The following table gives calculated values of maximum gap near the Fermi level, distance to the site's neighbours, maximum atomic spin moment and change in volume per atom for 8 vanadium-doped crystals. All calculations used r2SCAN+rVV10 and were run in the unnamed code.

```
crystal     crystal structure                     defect  max. gap near the Fermi level (eV)  mean distance to neighbours (Å)  max. spin moment of an atom (μB)  change in volume (%)
PbTiO3                   P4mm  V-doped, cell of 40 atoms                                1.14                           1.9043                              0.75                  0.24
ZrSiO4               I4_1/amd  V-doped, cell of 48 atoms                                2.94                           1.7542                              0.76                  1.27
HfSiO4               I4_1/amd  V-doped, cell of 48 atoms                                2.96                           1.7536                              0.77                  1.28
BaZrO3                 I4/mcm  V-doped, cell of 40 atoms                                1.36                           1.9872                              0.84                 −1.98
Ca2SnO4                  Pbam  V-doped, cell of 28 atoms                                1.51                           1.9962                              0.84                 −2.20
InGaZnO4                  R3m  V-doped, cell of 28 atoms                                1.38                           2.0661                              1.68                 −1.92
ZnAg2GeTe4                I-4  V-doped, cell of 32 atoms                                0.45                           2.5824                              1.70                 −0.33
Sb2S3                    Pnma  V-doped, cell of 40 atoms                                0.55                           2.4725                              1.86                 −2.55
```

Of all entries, V-doped HfSiO4 has the largest change in volume per atom (1.28 %) and V-doped Sb2S3 the smallest (−2.55 %). In general, the larger the change in volume per atom, the smaller the distance to the site's neighbours, although the trend is not strict. Compare V-doped ZnAg2GeTe4 and V-doped Ca2SnO4: the change in volume per atom is −0.33 % for V-doped ZnAg2GeTe4 and −2.20 % for V-doped Ca2SnO4, so V-doped ZnAg2GeTe4 has the larger change in volume per atom. Its distance to the site's neighbours, however, is larger: 2.5824 Å against 1.9962 Å.